I have now computed Fermi velocity and density of states at the Fermi level for 8 crystals of space group R-3m with r2SCAN, running the unnamed code, and the results are collected in the following table. Before these calculations, the structures had been relaxed with PBEsol. The column of mean atomic mass is derived from the formula of each crystal rather than calculated.

```
crystal,mean Fermi velocity (×10⁵ m/s),DOS at the Fermi level (states/eV per atom),mean atomic mass (u)
ZrTaSi2,5.2,0.6,82
HfTaSi2,5.5,0.5,104
TaMoC2,6.4,0.4,75
ErNbC2,1.0,1.4,71
ZrNbC2,7.3,0.3,52
LaNbC2,4.8,0.2,64
TiTaSi2,4.8,0.6,71
TaVSi2,4.7,0.7,72
```

I find the highest Fermi velocity for ZrNbC2, at 7.3 ×10⁵ m/s, and the lowest Fermi velocity for ErNbC2, at 1.0 ×10⁵ m/s. As far as I can see, the density of states at the Fermi level tends to run against the Fermi velocity: where the Fermi velocity is higher, the density of states at the Fermi level is usually lower. The trend does not hold for HfTaSi2 and LaNbC2. Although the Fermi velocity of HfTaSi2 is higher (5.5 ×10⁵ m/s compared with 4.8 ×10⁵ m/s), its density of states at the Fermi level of 0.5 states/eV per atom is higher than the 0.2 states/eV per atom of LaNbC2. For the series TiTaSi2 4.8 ×10⁵ m/s, ZrTaSi2 5.2 ×10⁵ m/s, HfTaSi2 5.5 ×10⁵ m/s, in which a single element moves down its group, each step gives a larger value of Fermi velocity.